Calculated values of lattice parameter c, maximum zone-centre phonon frequency without LO shift, elastic constant C12 and shear modulus are reported here for 6 crystals of space group I-4 that contain tellurium. All calculations used SevenNet-0 as implemented in SevenNet.

| crystal | c (Å) | max. phonon at Γ, no LO shift (cm⁻¹) | C12 (GPa) | shear modulus (GPa) |
|---|---|---|---|---|
| Cu2SnPbTe4 | 12.9809 | 170.82 | 34 | 6.5 |
| CuAgHgSnTe4 | 12.5379 | 156.86 | 38 | 8.7 |
| InCu2BTe4 | 11.9381 | 465.83 | 45 | 12.9 |
| WPb2TeO8 | 12.2316 | 848.49 | 65 | 18.4 |
| Ca2WTeO8 | 11.5552 | 832.21 | 61 | 20.7 |
| Sr2WTeO8 | 12.1459 | 851.76 | 55 | 25.1 |

Of all entries, Sr2WTeO8 shows the highest maximum zone-centre phonon frequency without LO shift (851.76 cm⁻¹) and CuAgHgSnTe4 the lowest (156.86 cm⁻¹). A higher maximum zone-centre phonon frequency without LO shift mostly goes with a higher shear modulus in this table.

The tendency does not hold for Cu2SnPbTe4 compared with CuAgHgSnTe4. With maximum zone-centre phonon frequency without LO shift values of 170.82 cm⁻¹ and 156.86 cm⁻¹, their shear moduli are 6.5 GPa and 8.7 GPa, so the shear modulus of Cu2SnPbTe4 is lower. Averaged over the 3 entries that contain oxygen, the maximum zone-centre phonon frequency without LO shift is 844.15 cm⁻¹, compared with 264.50 cm⁻¹ for the rest. Whether each of these crystals can actually be made is not established by calculations of this kind, and some are known only on paper.